The following table covers 11 sulfur-doped crystals that contain selenium and gives their density of states near the Fermi level and change in volume per atom as calculated with rVV10 in the unnamed plane-wave code.

```
crystal     crystal structure                     defect  DOS within 0.4 eV of the Fermi level (states/eV per atom)  change in volume (%)
ZrHfTe2Se2               P2/m  S-doped, cell of 24 atoms                                                      0.215                −1.303
NbW3Se8                 P-6m2  S-doped, cell of 36 atoms                                                      0.257                −0.414
Bi3Se4                   R-3m  S-doped, cell of 28 atoms                                                      0.403                −0.717
VWTe2Se2                P-6m2  S-doped, cell of 24 atoms                                                      0.328                −0.835
VSe2                CdI2 type  S-doped, cell of 27 atoms                                                      0.699                −0.728
In3Se4                   R-3m  S-doped, cell of 28 atoms                                                      0.208                −0.744
AuSe                     C2/m  S-doped, cell of 24 atoms                                                      0.195                −0.733
ZrTiSe4                  P2/m  S-doped, cell of 24 atoms                                                      0.295                −0.697
TaSe2                     R3m  S-doped, cell of 24 atoms                                                      0.551                −0.892
Pt5Te2Se8                C2/m  S-doped, cell of 30 atoms                                                      0.336                −0.543
Sb8Se3                   R-3m  S-doped, cell of 33 atoms                                                      0.181                −0.557
```

We see no clear trend linking the density of states near the Fermi level to the change in volume per atom in these data. S-doped VSe2 has the highest density of states near the Fermi level in the table, at 0.699 states/eV per atom, and S-doped Sb8Se3 the lowest, at 0.181 states/eV per atom.